Densities of crystals that contain nitrogen from calculation

I ran PBE calculations in VASP 6.6.1 for 17 crystals that contain nitrogen, and the table gives the densities that came out of them. The mean atomic mass is not a result of the calculations. It follows from the formula.

| crystal | structure | density (g/cm³) | mean atomic mass (u) |
|---|---|---|---|
| Sc5GaN6 | Cm | 3.9 | 32 |
| ZrSiN2 | Pmmn | 6.1 | 37 |
| Sc3InN4 | P-6m2 | 4.5 | 38 |
| Sc2CuSnN4 | P-6m2 | 5.0 | 41 |
| YAl2InAs4N8 | Cm | 4.9 | 42 |
| Al5InAs3N3 | P3m1 | 4.2 | 43 |
| Sc2AlIn3N6 | Fmmm | 6.3 | 45 |
| Ga5In3N8 | P3m1 | 6.3 | 50 |
| Nb2CN | P4/nmm | 8.0 | 53 |
| AlIn3N4 | P-43m | 6.1 | 53 |
| Nb4SiCN2 | I4/mmm | 7.3 | 55 |
| MgIn2N2 | R-3m | 6.3 | 56 |
| TiTaNb5N7 | I4mm | 8.8 | 57 |
| GaIn2N3 | I4/mmm | 7.8 | 57 |
| Co2Pd2N | P4/mmm | 9.5 | 69 |
| HfW2N3 | P2/m | 15.2 | 98 |
| HfTa2W4N7 | C2/m | 14.9 | 98 |

On the whole, the mean atomic mass is higher where the density is higher, though not in every case. ZrSiN2 and Al5InAs3N3 go against this: with 6.1 g/cm³ against 4.2 g/cm³, ZrSiN2 has the higher density, while its mean atomic mass (37 u) is lower than that of Al5InAs3N3 (43 u). Although the atoms of Al5InAs3N3 are heavier than those of ZrSiN2, Al5InAs3N3 is less dense. This follows from its larger volume per atom: 16.944 Å³, compared with 10.086 Å³. The mean density is 4.9 g/cm³ for the 4 crystals that contain scandium and 8.1 g/cm³ for all other crystals here. The volumes here come from PBE, which usually makes them slightly larger than measured and the densities slightly too low.